This table lists the lattice parameter b and mean nearest-neighbour distance of 7 crystals of space group Pm that contain tin. The values were calculated with PBE+D3(BJ) in CP2K.

```
crystal,b (Å),mean nearest-neighbour distance (Å)
CuAg5Sn2,4.7280,2.86
SiGe5Sn2,4.1576,2.50
CuSnO2,3.4070,2.09
Si4GeSnC2,3.6109,2.05
Mg2GeSnO4,3.4342,2.02
GeSn5N8,3.4018,2.00
SiGeSn2O8,3.0572,1.91
```

Among these crystals, the lattice parameter b is largest for CuAg5Sn2, with 4.7280 Å. It is smallest for SiGeSn2O8, with 3.0572 Å. Crystals with a larger mean nearest-neighbour distance tend to have a larger lattice parameter b as well. This is a general trend and not a strict rule. One exception can be seen when CuSnO2 is compared with Si4GeSnC2. CuSnO2 has the larger mean nearest-neighbour distance, 2.09 Å against 2.05 Å. But its lattice parameter b is smaller, 3.4070 Å against 3.6109 Å. The 3 crystals that contain oxygen have a mean lattice parameter b of 3.2995 Å. The other crystals have a mean lattice parameter b of 3.9746 Å.

Calculations of this kind do not show whether all of these crystals can be made. Some of them exist only on paper.